Calculated defect formation energy and gap between filled and empty levels across point defects in crystals that contain oxygen

Listed below are 10 point defects in crystals that contain oxygen, each with its defect formation energy and gap between filled and empty levels as calculated with r2SCAN in the unnamed code.

| crystal | crystal structure | defect | defect formation energy (eV) | gap between filled and empty levels (eV) |
|---|---|---|---|---|
| Sr3GeO5 | P-43m | Sr vacancy, cell of 35 atoms | 7.8 | 0.28 |
| ScGaCu2O4 | P-3m1 | Sc-on-Cu antisite, cell of 32 atoms | −1.2 | 0.50 |
| Mg2Al3GaO8 | R-3m | Ga-on-Mg antisite, cell of 28 atoms | 4.7 | 0.00 |
| KPd2O3 | R-3m | O vacancy, cell of 23 atoms | 2.4 | 0.22 |
| GeSnO4 | P2/c | Sn vacancy, cell of 23 atoms | 11.7 | 0.22 |
| Li2TaNbO6 | R3 | O vacancy (site 2 of 2), cell of 39 atoms | 6.6 | 0.69 |
| ScAlCu2O4 | P-3m1 | O vacancy (next to 1 Cu and 3 Sc), cell of 31 atoms | 5.9 | 1.31 |
| MoO3 | P2_1/c | H interstitial, cell of 33 atoms | −0.6 | 0.00 |
| InBO3 | R-3c | In vacancy, cell of 39 atoms | 10.6 | 0.00 |
| YAlO3 | Imma | Al-on-Y antisite, cell of 40 atoms | 4.0 | 4.95 |

Between the Sc-on-Cu antisite in ScGaCu2O4 and the Sn vacancy in GeSnO4 lies the full spread in defect formation energy, from −1.2 eV to 11.7 eV. No clear connection between the defect formation energy and the gap between filled and empty levels appears in these data.

The defects are neutral, and their energies are for atoms exchanged with the pure elements.